The table below lists the transverse speed of sound and mean nearest-neighbour distance of 7 crystals of space group P4/mmm, calculated with PBE in SIESTA.

| crystal | transverse speed of sound (km/s) | mean nearest-neighbour distance (Å) |
|---|---|---|
| ScInN2 | 4.2 | 2.31 |
| ScZrRu6C2 | 4.1 | 2.21 |
| Sc2AlRu | 3.4 | 2.85 |
| NbCoRu2 | 3.4 | 2.70 |
| Zn2TeSe | 2.3 | 2.78 |
| Li2MgHg | 1.8 | 2.91 |
| La2ZnAu | 1.6 | 3.25 |

- At 3.25 Å, the mean nearest-neighbour distance of La2ZnAu is the largest listed, whereas that of ScZrRu6C2, at 2.21 Å, is the smallest.
- The mean nearest-neighbour distance and the transverse speed of sound largely move against each other, and a lower transverse speed of sound is found mostly among the crystals whose mean nearest-neighbour distance is larger.
- Among the crystals that break the pattern are ScInN2 and ScZrRu6C2, where a larger mean nearest-neighbour distance for ScInN2 (2.31 Å against 2.21 Å) goes with a higher transverse speed of sound (4.2 km/s against 4.1 km/s).